Table of band gaps for crystals of space group Pm that contain oxygen

For 11 crystals of space group Pm that contain oxygen, the band gaps were calculated with PBE using CP2K. The values are given below. The structures used were not relaxed with the present method but had been relaxed earlier with PBEsol. The mean atomic mass in the table is not a result of the calculations but follows directly from the formula. Band gaps calculated with PBE are usually smaller than measured ones.

\begin{tabular}{lrr}
\hline
crystal & band gap (eV) & mean atomic mass (u) \\
\hline
MgHg3O4 & 0.00 & 86 \\
CdPbTe2O6 & 1.79 & 67 \\
CdPbTeSO6 & 2.22 & 58 \\
MgCd3O4 & 0.31 & 53 \\
MgZn4Cd3O8 & 0.39 & 47 \\
Zr2HfSiO8 & 2.88 & 43 \\
HfSiGe2O8 & 1.90 & 40 \\
Al3BiO6 & 0.85 & 39 \\
CsLiH2O2 & 3.06 & 29 \\
RbLiH2O2 & 3.06 & 21 \\
KLiH2O2 & 3.21 & 13 \\
\hline
\end{tabular}

Mean atomic mass and band gap run roughly against each other: the crystals with a higher mean atomic mass mostly have a smaller band gap. A counterexample is given by CdPbTeSO6 and Al3BiO6. Although CdPbTeSO6 has the higher mean atomic mass (58 u against 39 u), a larger band gap is obtained for it (2.22 eV against 0.85 eV). The 3 crystals that contain magnesium have a mean band gap of 0.23 eV. For the remaining crystals it is 2.37 eV. The smallest band gap is obtained for MgHg3O4 (0.00 eV) and the largest band gap for KLiH2O2 (3.21 eV).